### Shear modulus, density and Debye temperature of crystals that contain oxygen

The table below gathers 6 crystals that contain oxygen and gives their shear modulus, density and Debye temperature, all calculated with PBEsol in SIESTA 5.4.2.

```
crystal,structure,shear modulus (GPa),density (g/cm³),elastic Debye temperature (K)
Li3PO4,I-42m,40,2.5,624.3
BaGe2PbO6,Fm-3m,114,8.2,539.0
SrZr2PbO6,Fm-3m,91,6.7,505.3
WO3,Cmcm,72,6.9,446.9
ZnIn2O4,spinel,57,6.6,417.6
Na3IO,Pm-3m,23,3.4,310.3
```

As a rule, crystals with a higher shear modulus here also have a higher density, though the pattern is not without exceptions. The trend does not always hold. Li3PO4 has a higher shear modulus than Na3IO (40 GPa against 23 GPa), yet its density is lower: 2.5 g/cm³ compared with 3.4 g/cm³. The highest density in the table belongs to BaGe2PbO6, at 8.2 g/cm³, while Li3PO4 sits at the other end with 2.5 g/cm³.